**Crystals that contain oxygen and their calculated band gap and density**

The table below lists the band gap and density of 8 crystals that contain oxygen, all calculated with LDA in SIESTA 5.4.2.

| crystal | structure | band gap (eV) | density (g/cm³) |
|---|---|---|---|
| W3MoO12 | P4mm | 0.19 | 6.39 |
| Sr2NbWO6 | P4/m | 0.00 | 7.34 |
| Sr2MgCu2Bi2O8 | I4/mmm | 0.00 | 7.38 |
| CaSnO3 | cubic perovskite | 1.53 | 5.34 |
| IrRuO4 | P-42_1m | 0.00 | 9.71 |
| Sr2ZrNbO6 | I4/m | 0.00 | 5.79 |
| HfO2 | Pca2_1 | 4.29 | 10.95 |
| CaSnO3 | R3m | 1.25 | 5.23 |

The band gap does not follow the density in any evident way here. Taken as a group, the 3 crystals that contain strontium average 0.00 eV in band gap, against 1.45 eV for all other entries.

Calculated band gaps at the LDA level tend to be smaller than measured ones. Volumes from LDA tend to be slightly smaller than measured ones, which makes the densities slightly too high.